### Calculated Fermi velocity and density of states near the Fermi level for crystals of space group P-6m2

For 10 crystals of space group P-6m2, Fermi velocity and density of states near the Fermi level were calculated with LDA in GPAW 26.7.0. The table sums up what came out. All structures used here come from an earlier relaxation with PBE. Unlike the other columns, mean atomic mass follows from the chemical formula alone.

| crystal | mean Fermi velocity (×10⁵ m/s) | mean atomic mass (u) | DOS within 0.2 eV of the Fermi level (states/eV per atom) |
|---|---|---|---|
| TiBeB | 4.748 | 23 | 0.40 |
| TiMoN2 | 2.577 | 43 | 0.61 |
| NbMoN2 | 3.874 | 54 | 0.46 |
| TaRuN2 | 2.569 | 78 | 0.91 |
| Cu2TeSe | 6.245 | 83 | 0.56 |
| TaWN2 | 5.608 | 98 | 0.42 |
| TaPbSe2 | 5.091 | 137 | 0.43 |
| AgAu2Pd | 8.113 | 152 | 0.40 |
| AgAu2Sn | 11.345 | 155 | 0.31 |
| AgAu2Sb | 10.867 | 156 | 0.32 |

AgAu2Sn comes out on top for Fermi velocity with 11.345 ×10⁵ m/s, while TaRuN2 sits at the bottom with 2.569 ×10⁵ m/s. Sorting by Fermi velocity mostly sorts by mean atomic mass as well: crystals with a higher Fermi velocity generally show a higher mean atomic mass. Compare TiBeB with TaRuN2: TiBeB has the higher Fermi velocity, 4.748 ×10⁵ m/s against 2.569 ×10⁵ m/s, and still its mean atomic mass is lower, 23 u against 78 u. Likewise, Cu2TeSe has a higher Fermi velocity than TaPbSe2 (6.245 ×10⁵ m/s against 5.091 ×10⁵ m/s), but a mean atomic mass that is lower (83 u against 137 u). Averaged over the 3 crystals that contain gold, the Fermi velocity is 10.108 ×10⁵ m/s. The others average 4.387 ×10⁵ m/s.